# Calculated volume per atom, formation energy and Fermi velocity for crystals that contain gallium

Below are the volume per atom, formation energy and Fermi velocity of 8 crystals that contain gallium. The calculations used PBE+rVV10L as implemented in VASP 6.6.1.

```
crystal    structure  volume per atom (Å³)  formation energy (eV/atom)  mean Fermi velocity (×10⁵ m/s)
ZnCrGaFe        P4mm                13.294                      0.0808                           2.637
NbGa3         I4/mmm                15.896                     −0.3366                           3.392
GaPt3     Cu3Au type                15.145                     −0.4415                           3.418
LaGa2         P6/mmm                23.790                     −0.7170                           4.697
SrGa2         P6/mmm                25.879                     −0.5043                           5.204
YGa2          P6/mmm                20.835                     −0.6824                           6.341
GaAlSb2         C222                23.659                      0.0329                          10.181
GaInSb2         C222                25.770                      0.0035                          10.573
```

- There is a tendency for the volume per atom to be larger when the Fermi velocity is higher.
- YGa2 and LaGa2 run counter to this tendency. The Fermi velocity of YGa2 (6.341 ×10⁵ m/s) exceeds that of LaGa2 (4.697 ×10⁵ m/s), whereas the volume per atom of YGa2 (20.835 Å³) is smaller than that of LaGa2 (23.790 Å³).
- The volume per atom is largest for SrGa2, at 25.879 Å³, and smallest for ZnCrGaFe, at 13.294 Å³.